# Table of formation energy, density of states near the Fermi level and minimum optical phonon frequency for crystals of two elements

This table gives calculated values of the formation energy, density of states near the Fermi level and minimum optical phonon frequency for 8 crystals of two elements. All values come from vdW-DF-C09 calculations run in SIESTA 5.4.2.

```
crystal	formation energy (eV/atom)	DOS within 0.2 eV of the Fermi level (states/eV per atom)	min. optical phonon at Γ (cm⁻¹)
NiSi2 (fluorite)	-0.370	0.291	303
PtSi2 (fluorite)	-0.402	0.308	252
IrRu5 (R32)	-0.041	0.832	161
Hf2Ni (antifluorite)	0.021	1.539	152
IrO2 (rutile)	-1.040	0.473	152
Al2Cu (I4/mcm)	-0.162	0.342	140
Cd2Si (antifluorite)	0.234	0.232	116
CuO (wurtzite)	-0.534	1.092	66
```

No clear connection between the density of states near the Fermi level and the minimum optical phonon frequency can be seen in this table. The highest density of states near the Fermi level in the table belongs to Hf2Ni and the lowest density of states near the Fermi level to Cd2Si. On average, the density of states near the Fermi level is 0.277 states/eV per atom for the 3 crystals that contain silicon. For the remaining crystals it is 0.856 states/eV per atom.